Each row holds one of 12 crystals of three elements, together with its net spin moment per atom, volume per atom and density. The values come from PBEsol calculations run in CP2K 2026.2.

| crystal | structure | net moment per atom (μB) | volume per atom (Å³) | density (g/cm³) |
|---|---|---|---|---|
| Mn2SeS | R-3m | 0.0 | 17.600 | 5.211 |
| LiCrS2 | C2/m | 0.0 | 15.198 | 3.361 |
| LaCeCl6 | P-6 | 0.1 | 25.657 | 3.978 |
| Co5Si3Ge2 | P2/m | 0.3 | 11.268 | 7.725 |
| CaTi2S4 | I4_1/amd | 0.3 | 19.051 | 3.288 |
| Ta4Co7Ge6 | Im-3m | 0.3 | 13.245 | 11.594 |
| RbNiCl3 | P6_3/mmc | 0.4 | 23.964 | 3.472 |
| MnGe3S4 | Pmmm | 0.6 | 18.942 | 4.395 |
| Mn3BiO8 | R-3m | 0.7 | 12.772 | 5.436 |
| CrAgS2 | P-3m1 | 0.8 | 16.598 | 5.602 |
| VCr2Te4 | C2/m | 1.3 | 23.778 | 6.638 |
| Mn2SeS | P3m1 | 2.5 | 23.284 | 3.939 |

Sorting the entries by density does not put them in any recognisable order of net spin moment per atom. For LaCeCl6 the density is 3.978 g/cm³, for Mn2SeS (P3m1) it is 3.939 g/cm³, almost the same. The net spin moment per atom differs clearly, with 0.1 μB for LaCeCl6 and 2.5 μB for Mn2SeS (P3m1).